**Volume per atom and formation energy of crystals of three elements**

The calculations cover 9 crystals of three elements. They were run with PBEsol in the unnamed plane-wave code. The table collects the resulting volume per atom and formation energy. The mean atomic mass is not a calculated result. It follows directly from the formula.

| crystal | structure | volume per atom (Å³) | formation energy (eV/atom) | mean atomic mass (u) |
|---|---|---|---|---|
| LiAlGe | I4_1md | 20.340 | -0.025 | 36 |
| SrRuO3 | Cmcm | 11.827 | -1.847 | 47 |
| Ti4Co5Ni | P4/mmm | 12.116 | -0.323 | 54 |
| ZrNbV4 | Cm | 15.302 | 0.008 | 65 |
| Hf3WO8 | P-4m2 | 10.585 | -2.984 | 71 |
| CoPdGe2 | P2_1 | 13.793 | -0.268 | 78 |
| TaWN2 | P-6 | 11.016 | -0.814 | 98 |
| Ta3AlRu8 | R3m | 15.004 | 0.000 | 115 |
| WGeSn | C2/m | 17.084 | 0.185 | 125 |

The largest volume per atom in the table is that of LiAlGe. The smallest is that of Hf3WO8. Crystals with a larger volume per atom mostly have a higher formation energy as well. This is a tendency, not a strict rule.

One exception is LiAlGe against ZrNbV4. LiAlGe has the larger volume per atom (20.340 Å³ against 15.302 Å³). Yet its formation energy is lower: -0.025 eV/atom against 0.008 eV/atom. Split the table into two groups. The 3 crystals that contain germanium average 17.072 Å³ in volume per atom. The rest average 12.642 Å³.